Computed effective hole mass, mean nearest-neighbour distance and density for crystals that contain oxygen

Using SIESTA, PW91 calculations were carried out for 8 crystals that contain oxygen. The table holds their calculated effective hole mass, mean nearest-neighbour distance and density. The mean atomic mass column followed directly from each formula and was not calculated.

```
crystal            mean atomic mass (u)  hole mass (mₑ)  mean nearest-neighbour distance (Å)  density (g/cm³)
SrHfTiPbO6 (Pmm2)                  61.7            0.56                                 2.09             7.54
YSbO4 (P2/c)                       45.8            2.66                                 2.05             5.85
MgZn3Cd2O6 (Cm)                    45.1            0.44                                 2.03             5.47
AlInCu2O4 (P2/m)                   41.6            1.24                                 1.91             5.64
TaNbV2O10 (Amm2)                   38.3            1.77                                 1.78             4.01
Li2Al3AuO6 (C2/m)                  32.3            0.40                                 1.90             5.04
VGaO4 (Cmmm)                       30.8            1.88                                 1.90             4.97
MgZnO2 (P3m1)                      30.4            0.86                                 2.00             4.10
```

In this set, the effective hole mass did not follow the mean nearest-neighbour distance in any clear way. Across the table, the effective hole mass ranged from 0.40 mₑ for Li2Al3AuO6 to 2.66 mₑ for YSbO4.